Calculated values of outward shift of the neighbours and maximum shift of a host atom for a set of indium vacancies

For this table we calculated the outward shift of the neighbours and maximum shift of a host atom of 11 indium vacancies, using PET-OMat-S as implemented in UPET.

```
crystal      crystal structure                                                                  defect  mean outward shift of neighbours (Å)  max. shift of a host atom (Å)
In4As3P                    R3m                              In vacancy (site 4 of 4), cell of 31 atoms                                 -0.18                           0.23
GaIn4Sb3As2                R3m                    In vacancy (next to 1 As and 3 Sb), cell of 29 atoms                                 -0.48                           0.52
InNi3Sn2                P6/mmm                                            In vacancy, cell of 35 atoms                                  0.05                           0.05
In2PN                    P-4m2                                            In vacancy, cell of 31 atoms                                 -0.17                           0.80
GaInN2                   P-4m2   In vacancy, −0.5% biaxial strain in the (001) plane, cell of 31 atoms                                  0.10                           0.19
Al3In3P2N4                P3m1                              In vacancy (site 2 of 3), cell of 35 atoms                                 -0.41                           0.61
YSc2InN4                 I-4m2  In vacancy, −0.75% biaxial strain in the (001) plane, cell of 39 atoms                                  0.11                           0.12
ScGaInAs3                 P3m1                                            In vacancy, cell of 23 atoms                                 -0.13                           0.27
Sc2AlInN4                 Pmm2   In vacancy, −1.6% biaxial strain in the (001) plane, cell of 31 atoms                                  0.03                           0.10
Ga5In2As7                   Cm                              In vacancy (site 2 of 2), cell of 27 atoms                                 -0.32                           0.38
Sc3In               Cu3Au type                                            In vacancy, cell of 31 atoms                                  0.02                           0.02
```

If you sort by maximum shift of a host atom, the In vacancy in In2PN comes out on top with 0.80 Å, while the In vacancy in Sc3In sits at the bottom with 0.02 Å. Crystals with a larger maximum shift of a host atom tend to have a smaller outward shift of the neighbours, though not in every case.

One exception is the In vacancy in GaInN2. Its maximum shift of a host atom is larger than that of the In vacancy in Sc3In (0.19 Å against 0.02 Å), yet its outward shift of the neighbours is larger (0.10 Å against 0.02 Å). Of the crystals in the table, 3 contain phosphorus. Their mean maximum shift of a host atom is 0.55 Å, while the rest average 0.21 Å.